The following data cover 10 point defects in crystals that contain carbon. Their maximum gap near the Fermi level and distance to the site's neighbours were calculated with PBEsol, using the unnamed code.

| crystal | crystal structure | defect | max. gap near the Fermi level (eV) | mean distance to neighbours (Å) |
|---|---|---|---|---|
| CaC2 | C2/m | N-doped, cell of 24 atoms | 1.75 | 1.1859 |
| C | diamond | 3.12% N | 3.44 | 1.5882 |
| BC2N | P222_1 | O-doped, −0.8% biaxial strain in the (010) plane, cell of 32 atoms | 0.76 | 1.7121 |
| SrB2C2 | I4/mcm | Ge-doped, cell of 40 atoms | 0.31 | 1.8219 |
| AgCSN | C2/c | Te-doped, cell of 32 atoms | 2.11 | 2.0275 |
| SnC | P6_3mc | 25% V, +0.8% biaxial strain in the (0001) plane | 0.45 | 2.0565 |
| HfSiC2 | P6_3mc | Ga-doped, +0.8% biaxial strain in the (0001) plane, cell of 32 atoms | 1.09 | 2.0880 |
| CdCN2 | R-3m | 6.25% Ga | 1.95 | 2.0993 |
| SiC | P3m1 | Te-doped, cell of 40 atoms | 1.26 | 2.1288 |
| MgCN2 | R-3m | Sb-doped, cell of 64 atoms | 2.44 | 2.4788 |

No clear pattern links the maximum gap near the Fermi level to the distance to the site's neighbours in these data. The distance to the site's neighbours ranges from 1.1859 Å for N-doped CaC2 to 2.4788 Å for Sb-doped MgCN2.